**Maximum zone-centre phonon frequency without LO shift and lattice parameter a of crystals with the zinc-blende structure from calculation**

We calculated the maximum zone-centre phonon frequency without LO shift and lattice parameter a of 7 crystals with the zinc-blende structure with PBE in CP2K, and the table collects the results.

| crystal | max. phonon at Γ, no LO shift (cm⁻¹) | a (Å) |
|---|---|---|
| InBi | 135 | 6.8740 |
| InN | 435 | 5.0739 |
| InSb | 164 | 6.6523 |
| InP | 284 | 5.9742 |
| VN | 525 | 4.4304 |
| ZnS | 262 | 5.4555 |
| InAs | 201 | 6.2023 |

The largest lattice parameter a belongs to InBi, at 6.8740 Å. The smallest belongs to VN, at 4.4304 Å. Crystals with a higher maximum zone-centre phonon frequency without LO shift mostly have a smaller lattice parameter a.

InP and ZnS go against this tendency: InP has the higher maximum zone-centre phonon frequency without LO shift (284 cm⁻¹ against 262 cm⁻¹), yet its lattice parameter a, 5.9742 Å, is larger than that of ZnS, 5.4555 Å. One element descends its group in the series InN 5.0739 Å, InP 5.9742 Å, InAs 6.2023 Å, InSb 6.6523 Å, InBi 6.8740 Å, and the lattice parameter a becomes larger at each step.